We now look at 13 crystals of space group Cm. Their effective electron mass and minimum direct gap, as given below, come from PBEsol calculations carried out in CP2K. The crystal structures were not relaxed with the same method. That step had already been done with PBE. Unlike the other columns, the mean atomic mass needs no calculation of the crystal. The formula fixes it.

```
crystal      electron mass (mₑ)  minimum direct gap (eV)  mean atomic mass (u)
SiGeO4                     0.65                    4.241                  27.5
ZnSiO3                     0.33                    0.741                  28.3
Si13Ge3                    0.26                    0.857                  36.4
Y2Sc3GaN6                  0.25                    0.744                  38.9
ZnGeSn2O4                  0.51                    1.734                  54.9
Al4SbAs3                   0.11                    0.911                  56.8
SrZr2PbO6                  0.65                    3.692                  57.3
Al3In3As2P4                0.09                    1.072                  58.3
HfZnO3                     0.36                    2.774                  58.4
MgZn2HgTe4                 0.04                    0.373                 108.3
RbNaAu6S4                  0.35                    1.115                 118.2
CsRbAu6S4                  0.37                    1.468                 127.4
Zn2HgPbTe4                 0.37                    1.116                 131.1
```

There is a general tendency for the effective electron mass to be larger in crystals whose minimum direct gap is larger. Compare Al3In3As2P4 with ZnSiO3. Although the minimum direct gap of Al3In3As2P4 (1.072 eV) is larger than that of ZnSiO3 (0.741 eV), the effective electron mass of Al3In3As2P4 (0.09 mₑ) is smaller than that of ZnSiO3 (0.33 mₑ).